This page collects maximum zone-centre phonon frequency without LO shift and minimum optical phonon frequency for 16 crystals of space group Imm2. All values come from PET-OMat-S calculations in UPET.

```
crystal      max. phonon at Γ, no LO shift (cm⁻¹)  min. optical phonon at Γ (cm⁻¹)
TiTaVSi3                                   392.53                           −63.07
TaVN2                                      646.10                           273.78
AlGa2In2P5                                 426.22                            56.88
HfSi2Ge2C                                  715.86                            50.97
Al2WB2                                     808.01                           150.53
ScAlInN3                                   581.87                          −158.54
CoNiRu                                     266.17                           174.28
TaNbMoC3                                   654.53                            82.18
Hf3SiO4                                    464.29                          −198.17
CrFeTe2                                    209.68                            72.45
Hf2CoNi2Si4                                413.00                            40.17
La2Al2InSb                                 334.82                           −61.84
CoCuAg                                     219.66                           127.72
Eu2MnCrAs4                                 271.19                          −114.00
KLaAs                                      174.06                           −29.43
B3SbAsP                                    703.44                           139.54
```

Of all crystals in the table, TaVN2 has the highest minimum optical phonon frequency (273.78 cm⁻¹) and Hf3SiO4 the lowest (−198.17 cm⁻¹). Sorting by minimum optical phonon frequency does not bring the maximum zone-centre phonon frequency without LO shift values into any clear order. If a row shows a negative frequency, read it as an imaginary one. It means the structure does not hold in this form.